## The work function and surface energy of films with (10-10) faces

We calculated the work function and surface energy of 8 films with (10-10) faces. The method was PBEsol, and the program was Quantum ESPRESSO. The results fill the table below.

```
crystal	crystal structure	film	work function (eV)	surface energy (J/m²)
Ni3C(10-10)	R-3c	3.9 Å	4.95	2.6
NiAg(10-10)	R-3m	6.2 Å	4.83	1.4
LiTiS2(10-10)	P-3m1	14.7 Å	4.64	0.7
FeCo(10-10)	R-3m	5.0 Å	4.64	2.8
Tc(10-10)	hcp	11.8 Å	4.60	2.9
PdPt2Sn6(10-10)	P-3m1	7.9 Å	4.43	0.9
TiN(10-10)	NiAs type	5.0 Å	3.37	2.4
YMgTl(10-10)	P-62m	6.5 Å	3.28	1.3
```

In this set, the work function does not track the surface energy. The two seem unrelated.